Calculated elastic constant C33, longitudinal speed of sound and bulk modulus for crystals of three elements

SevenNet-0 calculations in SevenNet gave the elastic constant C33, longitudinal speed of sound and bulk modulus listed here for 15 crystals of three elements.

```
crystal            C33 (GPa)  longitudinal speed of sound (km/s)  bulk modulus (GPa)
CdGeP2 (I-42d)            76                                 4.5                  61
NiCuRu (P3m1)            281                                 4.8                 163
Ba2MgS3 (P-6)             40                                 4.2                  31
LuAl3O6 (R3)             286                                 7.3                 190
In8Cu5Au3 (P-3m1)        115                                 3.1                  68
Mn2CdO4 (I4_1/a)         156                                 5.7                 132
CoNiRu2 (P-6m2)          405                                 5.4                 234
MgSnAs2 (R3m)             62                                 3.7                  39
HfZn3Ga3 (R-3m)          102                                 3.9                  75
Ag3AsO3 (R3c)            109                                 3.5                  65
FeCo2Ni (P4mm)           268                                 5.4                 174
Zr3Cu4Pb2 (P-62m)        112                                 3.5                  92
Ge3Te2Se (I4/mmm)        153                                 4.1                  56
Mn3CdGe2 (P6/mmm)        218                                 4.4                  82
Ga7As2P5 (R3m)           121                                 5.0                  69
```

Where the bulk modulus was higher, the elastic constant C33 was mostly higher too. Against this tendency, HfZn3Ga3 had a higher bulk modulus than Ge3Te2Se (75 GPa and 56 GPa) but a lower elastic constant C33 (102 GPa and 153 GPa). The elastic constant C33 ranged from 40 GPa for Ba2MgS3 to 405 GPa for CoNiRu2.